Listed are 8 crystals of three elements with their volume per atom, density and net spin moment per atom, as calculated with PBE in VASP 6.6.1.

```
crystal           volume per atom (Å³)  density (g/cm³)  net moment per atom (μB)
MnSe2O6 (P2_1/c)                 14.57              3.9                     0.333
EuAl2Si2 (P-3m1)                 21.31              4.1                     1.374
EuSiN2 (P3m1)                    14.05              6.1                     1.731
GdScO3 (P3m1)                    13.00              6.4                     1.400
Mn6ZnGe (P4/mmm)                 12.08              8.0                     1.294
GaCo4Bi (P-6m2)                  13.69             10.4                     0.591
FeNi6Pt (Fm-3m)                  11.71             10.7                     0.886
CoNi3Pt4 (P4mm)                  13.46             15.7                     0.675
```

FeNi6Pt has the smallest volume per atom (11.71 Å³), and EuAl2Si2 the largest (21.31 Å³). A larger volume per atom tends to go with a lower density. Although the volume per atom of GaCo4Bi is larger than that of GdScO3 (13.69 Å³ against 13.00 Å³), its density is higher (10.4 g/cm³ against 6.4 g/cm³). GaCo4Bi is denser than GdScO3 despite its larger volume per atom, because its atoms are heavier on average, at 86 u against 50 u.

Densities from PBE are usually slightly too low, because the volumes it gives are slightly larger than measured.